Calculated formation energy and volume per atom of crystals of space group P3m1

Listed here are formation energy and volume per atom for 10 crystals of space group P3m1. The values were obtained from calculations with PET-MAD-S 1.6 in UPET 0.3.1.

| crystal | formation energy (eV/atom) | volume per atom (Å³) |
|---|---|---|
| Al3SbN2 | −0.86 | 15.541 |
| Zn6SeS5 | −0.99 | 20.095 |
| Au3PtSn2Bi2 | −0.15 | 23.774 |
| ZrSiC2 | −0.14 | 13.346 |
| KNa3Au8 | −0.34 | 21.029 |
| Si2C | 0.21 | 12.743 |
| ZnAg2SiH8 | 0.40 | 13.665 |
| GaIn3N4 | −0.21 | 14.509 |
| HgSiBi2 | 0.34 | 34.896 |
| Si6SnPb9 | 0.40 | 32.375 |

A mean formation energy of 0.24 eV/atom is found for the 5 crystals that contain silicon. For the others, the mean is −0.51 eV/atom. No consistent tendency links the volume per atom to the formation energy among the listed crystals.